Tabulated are calculated band gaps (r2SCAN, Quantum ESPRESSO 7.5) for 9 crystals of space group P1 that contain oxygen. Geometries come from an earlier relaxation with PBEsol. The mean atomic mass is not a calculated result but follows from the formula.

```
crystal      band gap (eV)  mean atomic mass (u)
TiO2                  4.24                  26.6
ZrTiSi2O8             4.85                  26.9
LiAgCO3               2.27                  29.1
HfTi2Si3O12           4.78                  30.6
ZrHf3O8               4.25                  62.9
SiO2                  6.39                  20.0
Li4C2S5O              2.03                  19.0
Y2TaNbO8              3.07                  48.3
ZrHfTi2O8             3.06                  41.1
```

- SiO2 has the largest band gap (6.39 eV), Li4C2S5O the smallest (2.03 eV).
- Sorting by band gap reveals no consistent pattern in the mean atomic mass.
- A mean band gap of 5.34 eV holds for the 3 crystals that contain silicon, compared with 3.15 eV for the others.

Such calculations do not show whether all of these crystals can be made, and some exist only on paper.